The following table lists 10 crystals that contain aluminium together with their mean nearest-neighbour distance and minimum direct gap, values that were obtained from TPSS calculations carried out in VASP. Unlike the other columns, the mean atomic mass is not calculated but simply follows from the formula of each crystal.

| crystal | structure | mean atomic mass (u) | mean nearest-neighbour distance (Å) | minimum direct gap (eV) |
|---|---|---|---|---|
| Al2InBN4 | P3m1 | 29.5 | 1.7955 | 0.98 |
| Al7GaN8 | Pmm2 | 23.2 | 1.9004 | 3.22 |
| AlB2AsP2 | P3m1 | 30.9 | 2.0428 | 1.66 |
| Ba2TaAlO6 | P4/mmm | 57.9 | 2.1408 | 1.34 |
| GaAlP2 | P-4m2 | 39.7 | 2.3743 | 1.77 |
| Al2GaAs2P | P3m1 | 50.8 | 2.4234 | 1.46 |
| AlIn2As2P | Cm | 72.9 | 2.4764 | 0.69 |
| AlSbAsP | P3m1 | 63.7 | 2.5040 | 0.68 |
| AlIn5As4P2 | Cm | 80.2 | 2.5608 | 0.22 |
| InAlSb2 | R3m | 96.3 | 2.7266 | 0.47 |

Of all the crystals listed, Al7GaN8 shows the largest minimum direct gap (3.22 eV), while the smallest minimum direct gap belongs to AlIn5As4P2 (0.22 eV). The minimum direct gap and the mean atomic mass tend to run in opposite directions here: a larger minimum direct gap usually goes together with a lower mean atomic mass. The comparison between GaAlP2 and Al2InBN4 does not fit this picture. The minimum direct gap of GaAlP2 is 1.77 eV, larger than the 0.98 eV of Al2InBN4, but the mean atomic mass of GaAlP2 is higher, at 39.7 u compared with 29.5 u. For the 3 crystals that contain gallium, the minimum direct gap averages 2.15 eV, whereas for the remaining crystals it averages 0.86 eV.